**Crystals of the WC type: density of states near the Fermi level, lattice parameter c and mean nearest-neighbour distance**

For 8 crystals of the WC type, the table gives the density of states near the Fermi level, lattice parameter c and mean nearest-neighbour distance as calculated with AM05 using SIESTA.

```
crystal  DOS within 0.2 eV of the Fermi level (states/eV per atom)  c (Å)  mean nearest-neighbour distance (Å)
TiAg                                                           1.3  4.817                                 2.81
AgPt                                                           0.4  4.750                                 2.76
HfS                                                            0.1  3.411                                 2.58
WGe                                                            0.3  3.626                                 2.57
TiNi                                                           1.4  4.036                                 2.56
WSi                                                            0.3  3.525                                 2.51
TaN                                                            0.0  2.870                                 2.22
WN                                                             0.5  2.881                                 2.18
```

The largest mean nearest-neighbour distance is found for TiAg and the smallest for WN, with 2.81 Å and 2.18 Å. The mean nearest-neighbour distance and the lattice parameter c mostly rise together across the table. One exception is HfS. It has a larger mean nearest-neighbour distance than TiNi, 2.58 Å against 2.56 Å, but a smaller lattice parameter c, 3.411 Å against 4.036 Å.